## Computed formation energy and mean nearest-neighbour distance across crystals of space group Cm that contain phosphorus

Calculated values of formation energy and mean nearest-neighbour distance are given for 11 crystals of space group Cm that contain phosphorus. The calculations used PBEsol in VASP 6.6.1. The mean atomic mass is not a calculated result but follows from the formula.

| crystal | formation energy (eV/atom) | mean nearest-neighbour distance (Å) | mean atomic mass (u) |
|---|---|---|---|
| B8P3N5 | -0.5425 | 1.66 | 16 |
| AlIn2BP4 | -0.1023 | 2.22 | 49 |
| Al5SbAs5P | -0.2685 | 2.45 | 55 |
| Ga4AsP3 | -0.3765 | 2.36 | 56 |
| Al2In2As3P | -0.3196 | 2.47 | 67 |
| Al2In3As3P2 | -0.3034 | 2.48 | 69 |
| Al2Ga3Sb3P2 | -0.2210 | 2.46 | 69 |
| Ga4InSb2P3 | -0.2142 | 2.44 | 73 |
| Ga2SbP | -0.1814 | 2.44 | 73 |
| Al3In3Sb2As2P2 | -0.2293 | 2.50 | 73 |
| Ga2In2Sb2AsP | -0.1027 | 2.54 | 90 |

As a tendency, a higher mean atomic mass goes with a larger mean nearest-neighbour distance. For Ga4InSb2P3 and Al2In2As3P the order is different: Ga4InSb2P3 has the higher mean atomic mass (73 u versus 67 u), while its mean nearest-neighbour distance (2.44 Å) is smaller than that of Al2In2As3P (2.47 Å).